# Calculated density of states near the Fermi level and maximum atomic spin moment for crystals of space group Cmmm

This file holds density of states near the Fermi level and maximum atomic spin moment for 14 crystals of space group Cmmm. The values come from WC calculations run in FLEUR MaX-R8.1. The structures used here come from an earlier relaxation with PBE.

| crystal | DOS within 0.2 eV of the Fermi level (states/eV per atom) | max. spin moment of an atom (μB) |
|---|---|---|
| GdGa2Cu | 0.603 | 7.0 |
| Fe4Co3Pd | 0.996 | 2.8 |
| Fe4Co3Pt | 0.995 | 2.8 |
| MnRu | 1.407 | 2.8 |
| Fe4Co3Ni | 1.029 | 2.8 |
| Fe5Pt2Ru | 1.390 | 2.7 |
| ZrHfCr2N4 | 0.358 | 2.6 |
| NbCrO4 | 0.171 | 2.5 |
| Co3Rh | 1.333 | 1.9 |
| CoAg | 1.112 | 1.9 |
| NiCuF4 | 0.713 | 1.7 |
| CsKFe4As4 | 0.841 | 0.9 |
| Ni5Pt | 1.651 | 0.7 |
| Mn2AlB2 | 0.539 | 0.4 |

In this table, the density of states near the Fermi level says little about the maximum atomic spin moment. The maximum atomic spin moment is largest for GdGa2Cu and smallest for Mn2AlB2. The values are 7.0 μB and 0.4 μB.